### Data set of crystals that contain mercury: effective hole mass, band gap and effective electron mass

Each row of the table is one of 12 crystals that contain mercury, and the columns give its effective hole mass, band gap and effective electron mass. The numbers were calculated in VASP 6.6.1 with PBE.

```
crystal,hole mass (mₑ),band gap (eV),electron mass (mₑ)
Be2HgTe2Se (I-4m2),0.21,0.671,0.099
Be3HgTe2S2 (R3m),0.32,0.851,0.210
CdHg3Sb4S8Cl4 (Pm),1.55,1.145,0.361
ZnHg2Se3 (C2),1.02,0.990,0.466
ZnBe2Cd4HgSe8 (Cm),0.22,0.648,0.088
MgZnCdHgTe4 (I-4),0.16,0.673,0.066
Mg2HgS3 (P6_3mc),0.51,1.110,0.171
ZnCdHg2S4 (Cm),0.13,0.307,0.049
MgHgS2 (R3m),0.29,0.730,0.111
HgPbS2 (P-4m2),1.02,0.525,0.283
Sc2HgS4 (P-42m),1.53,1.388,0.279
BaHgGeSe4 (Ama2),0.81,1.355,0.504
```

Across the table, a larger effective electron mass tends to go with a larger effective hole mass. BaHgGeSe4 and Sc2HgS4 go against this tendency. BaHgGeSe4 has the larger effective electron mass of the two (0.504 mₑ against 0.279 mₑ), yet its effective hole mass (0.81 mₑ) is smaller than that of Sc2HgS4 (1.53 mₑ). Of the crystals listed, BaHgGeSe4 has the largest effective electron mass (0.504 mₑ) and ZnCdHg2S4 the smallest (0.049 mₑ). Averaging the effective electron mass over the 3 crystals that contain magnesium gives 0.116 mₑ. The same average over the other crystals gives 0.260 mₑ.